The following table gives calculated work function, density of states near the Fermi level and surface energy for 9 films that contain hafnium. The calculations used r2SCAN as implemented in VASP 6.6.1.

```json
[
  {"crystal": "HfCo4Ge6(001)", "crystal structure": "I-42m", "film": "12.8 Å", "work function (eV)": 5.072, "DOS within 0.2 eV of the Fermi level (states/eV per atom)": 0.418, "surface energy (J/m²)": 1.32},
  {"crystal": "Hf4BiAsP2(11-20)", "crystal structure": "P-6m2", "film": "9.3 Å", "work function (eV)": 4.017, "DOS within 0.2 eV of the Fermi level (states/eV per atom)": 0.364, "surface energy (J/m²)": 1.64},
  {"crystal": "HfTiSiGe(010)", "crystal structure": "P2_1/m", "film": "7.4 Å", "work function (eV)": 3.785, "DOS within 0.2 eV of the Fermi level (states/eV per atom)": 0.583, "surface energy (J/m²)": 1.75},
  {"crystal": "Hf2SiC(100)", "crystal structure": "Imm2", "film": "7.7 Å", "work function (eV)": 3.812, "DOS within 0.2 eV of the Fermi level (states/eV per atom)": 0.698, "surface energy (J/m²)": 1.84},
  {"crystal": "Hf2AlN(11-20)", "crystal structure": "P6_3/mmc", "film": "7.9 Å", "work function (eV)": 3.290, "DOS within 0.2 eV of the Fermi level (states/eV per atom)": 0.519, "surface energy (J/m²)": 2.18},
  {"crystal": "HfBe2(11-20)", "crystal structure": "P6/mmm", "film": "11.3 Å", "work function (eV)": 4.348, "DOS within 0.2 eV of the Fermi level (states/eV per atom)": 0.817, "surface energy (J/m²)": 2.76},
  {"crystal": "Hf3CN2(001)", "crystal structure": "Immm", "film": "19.3 Å", "work function (eV)": 2.755, "DOS within 0.2 eV of the Fermi level (states/eV per atom)": 0.311, "surface energy (J/m²)": 2.76},
  {"crystal": "HfTiN(010)", "crystal structure": "Cmmm", "film": "11.2 Å", "work function (eV)": 3.606, "DOS within 0.2 eV of the Fermi level (states/eV per atom)": 0.774, "surface energy (J/m²)": 2.80},
  {"crystal": "ZrHfTiN3(11-20)", "crystal structure": "P3m1", "film": "7.8 Å", "work function (eV)": 3.120, "DOS within 0.2 eV of the Fermi level (states/eV per atom)": 0.481, "surface energy (J/m²)": 2.86}
]
```

As the surface energy increases, the work function tends to decrease. HfBe2(11-20) has a higher surface energy than HfTiSiGe(010) (2.76 J/m² against 1.75 J/m²), yet its work function is larger, at 4.348 eV against 3.785 eV. The work function is largest for HfCo4Ge6(001), with 5.072 eV, and smallest for Hf3CN2(001), with 2.755 eV.